### Results for films with (11-20) faces: density of states near the Fermi level and maximum atomic spin moment

Below: density of states near the Fermi level and maximum atomic spin moment for 13 films with (11-20) faces, as calculated with r2SCAN in VASP. The calculations started from structures already relaxed with PBEsol.

```
crystal          crystal structure   film  DOS within 0.2 eV of the Fermi level (states/eV per atom)  max. spin moment of an atom (μB)
TaVN2(11-20)                 P-6m2  4.3 Å                                                      0.322                               1.1
Cr2SbTe(11-20)               P-6m2  6.0 Å                                                      0.399                               3.8
Al3Co(11-20)                  R-3m  8.4 Å                                                      0.425                               1.5
CrB2(11-20)                 P6/mmm  7.4 Å                                                      0.457                               1.7
SrMn2As2(11-20)              P-3m1  5.9 Å                                                      0.500                               3.4
VC(11-20)                  WC type  5.6 Å                                                      0.535                               0.7
CaMn2P2(11-20)               P-3m1  5.6 Å                                                      0.549                               3.3
SrMn2P2(11-20)               P-3m1  7.5 Å                                                      0.576                               3.3
CoCuPt(11-20)                 P3m1  5.3 Å                                                      0.607                               2.1
TiCrSb2(11-20)               P-3m1  4.0 Å                                                      0.653                               3.6
NiCu(11-20)                WC type  7.4 Å                                                      0.737                               0.7
CoRh(11-20)                   R-3m  6.5 Å                                                      0.812                               2.2
NiPt(11-20)                WC type  9.4 Å                                                      0.884                               1.1
```

Across these crystals, the maximum atomic spin moment showed no clear dependence on the density of states near the Fermi level. At the top of the range for density of states near the Fermi level stood NiPt(11-20) with 0.884 states/eV per atom, and at the bottom stood TaVN2(11-20) with 0.322 states/eV per atom.